Calculations with PBE+U in VASP gave the band gap on the k-point mesh and formation energy listed here for 16 crystals that contain nickel. Zero stands for any gap under 0.1 eV. Unlike the other columns, the mean atomic mass follows directly from each formula.

<table>
<tr><th>crystal</th><th>mean atomic mass (u)</th><th>gap on the k-point mesh (eV)</th><th>formation energy (eV/atom)</th></tr>
<tr><td>CsKNiF4 (P4/mmm)</td><td>44</td><td>5.1</td><td>−2.72</td></tr>
<tr><td>KInNiF6 (Imma)</td><td>36</td><td>3.8</td><td>−2.73</td></tr>
<tr><td>Cs2NiP2O7 (Cc)</td><td>42</td><td>3.6</td><td>−2.48</td></tr>
<tr><td>BaInNiF7 (C2/c)</td><td>44</td><td>3.5</td><td>−3.08</td></tr>
<tr><td>Ni3AsO4F3 (R3)</td><td>34</td><td>3.2</td><td>−1.67</td></tr>
<tr><td>Nb2Mn2NiO8 (C2/c)</td><td>37</td><td>2.1</td><td>−2.47</td></tr>
<tr><td>Sr4Ni6MoO16 (Fmm2)</td><td>39</td><td>1.8</td><td>−1.77</td></tr>
<tr><td>VNiBi2O6 (R3)</td><td>62</td><td>1.2</td><td>−1.81</td></tr>
<tr><td>CdNi2S2O10 (Fddd)</td><td>30</td><td>0.8</td><td>−1.52</td></tr>
<tr><td>NiAg2Ge2O6 (Fdd2)</td><td>47</td><td>0.8</td><td>−1.41</td></tr>
<tr><td>Mn4ZnNi3O12 (R-3)</td><td>33</td><td>0.5</td><td>−1.50</td></tr>
<tr><td>EuNi2Ge3 (I4/mmm)</td><td>81</td><td>0.0</td><td>−0.42</td></tr>
<tr><td>TbNi2O4 (Cmcm)</td><td>49</td><td>0.0</td><td>−2.09</td></tr>
<tr><td>Li3EuNi5Pt3 (R3m)</td><td>88</td><td>0.0</td><td>−0.24</td></tr>
<tr><td>Gd4Al16Ni3 (P4/mmm)</td><td>54</td><td>0.0</td><td>−0.46</td></tr>
<tr><td>GaNiCuF6 (P321)</td><td>34</td><td>0.0</td><td>−2.29</td></tr>
</table>

Crystals with a larger band gap on the k-point mesh mostly have a lower formation energy. CdNi2S2O10 and GaNiCuF6 go against this tendency. The band gap on the k-point mesh of CdNi2S2O10 is larger (0.8 eV against 0.0 eV), yet its formation energy is higher: −1.52 eV/atom against −2.29 eV/atom. Averaged over the 5 crystals that contain fluorine, the band gap on the k-point mesh is 3.1 eV. For the rest it is 1.0 eV. Some of these crystals exist only on paper. Calculations like these do not show whether they can be made.